The table lists formation energy, density, mean nearest-neighbour distance and band gap for 9 crystals that contain barium, calculated with PBE in VASP.

\begin{tabular}{lrrrrr}
\hline
crystal & structure & formation energy (eV/atom) & density (g/cm³) & mean nearest-neighbour distance (Å) & band gap (eV) \\
\hline
Ba2CaHf3O9 & P4/mmm & -3.341 & 7.6 & 2.243 & 3.583 \\
Ba2CaZr3O9 & Amm2 & -3.251 & 5.4 & 2.199 & 3.293 \\
BaSc2TiO6 & R32 & -3.037 & 4.5 & 1.993 & 2.046 \\
BaLi2Se2 & I4/mmm & -1.563 & 4.4 & 2.754 & 1.734 \\
BaSrZrPbO6 & Pmmm & -2.477 & 6.7 & 2.277 & 1.372 \\
Ba2LaNbO6 & P4/mmm & -2.828 & 5.9 & 2.288 & 0.000 \\
Ba2MnNiO6 & P4/mmm & -1.768 & 6.4 & 2.107 & 0.000 \\
BaNi2AsP & Cmme & -0.725 & 6.1 & 2.500 & 0.000 \\
Ba2PbBiO6 & C2/m & -1.787 & 7.8 & 2.307 & 0.000 \\
\hline
\end{tabular}

The table shows a tendency for the formation energy to be lower in crystals whose band gap is larger. Against the trend, BaLi2Se2, although its band gap (1.734 eV) is larger than that of Ba2LaNbO6 (0.000 eV), has a formation energy of -1.563 eV/atom, which is higher than the -2.828 eV/atom of Ba2LaNbO6.

PBE tends to overestimate volumes slightly relative to measurement. The densities are then slightly underestimated.